# Crystals of space group Cm: calculated density, band gap and volume per atom

Calculated values of the density, band gap and volume per atom are reported for 11 crystals of space group Cm. GPAW was used throughout, with LDA as the method.

| crystal | density (g/cm³) | band gap (eV) | volume per atom (Å³) |
|---|---|---|---|
| Ti3Cr3S | 5.980 | 0.000 | 13.16 |
| Ca2Mg3CdSb4 | 4.692 | 0.541 | 26.63 |
| SiGe | 3.998 | 0.191 | 20.92 |
| Ge9Sn | 5.472 | 0.000 | 23.44 |
| SiGe18Sn | 5.319 | 0.000 | 22.70 |
| Si2GeSn | 4.386 | 0.000 | 23.43 |
| TaNbBi2 | 13.179 | 0.000 | 21.79 |
| GeSiC2 | 4.740 | 2.273 | 10.92 |
| GaB3AsN3 | 3.914 | 0.265 | 11.62 |
| GeSnTe2 | 6.713 | 0.195 | 27.61 |
| ZrHf2Se2S4 | 6.246 | 0.335 | 21.69 |

A similar density does not imply a similar band gap, as shown by Ca2Mg3CdSb4 (4.692 g/cm³, 0.541 eV) and GeSiC2 (4.740 g/cm³, 2.273 eV). No clear relation between the density and the band gap is apparent in this table.